The table lists the density of states near the Fermi level and shear modulus of 9 crystals that contain platinum. All values were calculated with r2SCAN in VASP 6.6.1.

```
crystal     structure  DOS within 0.2 eV of the Fermi level (states/eV per atom)  shear modulus (GPa)
PtRu3      Cu3Au type                                                        1.0                  202
Co3PtSi4           R3                                                        0.4                   88
PtSi             Pnma                                                        0.2                   76
ThPt2     cubic Laves                                                        0.8                   73
CaPt2     cubic Laves                                                        0.7                   63
AlPt             R-3m                                                        0.3                   63
PdPt3      Cu3Au type                                                        1.7                   60
PtGe2            Pnnm                                                        0.3                   60
ThPt3      Cu3Au type                                                        0.5                   47
```

Among these crystals, PtRu3 has the highest shear modulus (202 GPa) and ThPt3 the lowest shear modulus (47 GPa). Sorted by shear modulus, the crystals show no orderly pattern in their densities of states near the Fermi level.